Here are the density and shear modulus I calculated for 11 crystals of space group Pmmm that contain aluminium, using MACE-MPA-0 as implemented in MACE 0.3.16.

```
crystal       density (g/cm³)  shear modulus (GPa)
VAlB4                     4.1               150.95
Sc3AlN4                   4.2               148.01
Al7Pt                     5.0                27.64
NbAlB4                    5.1               136.58
AlIn3N4                   7.5               104.23
AlFe2Cu                   6.9                57.56
TaAlB4                    7.8               144.55
Ti2TaAl3                  6.1                68.90
Ti4TaNbAl9Mo              5.2                61.15
Ti4TaAl9Mo2               5.3                55.65
Al7Ag                     3.7                23.82
```

The density and the shear modulus do not seem to be connected in any obvious way here. No crystal in the table has a shear modulus above that of VAlB4, which is 150.95 GPa, or below that of Al7Ag, which is 23.82 GPa.

If you separate out the 3 crystals that contain boron, their mean shear modulus is 144.03 GPa, against 68.37 GPa for the remaining ones. A similar density does not guarantee a similar shear modulus: Al7Pt and NbAlB4 have densities of 5.0 g/cm³ and 5.1 g/cm³ but shear moduli of 27.64 GPa and 136.58 GPa.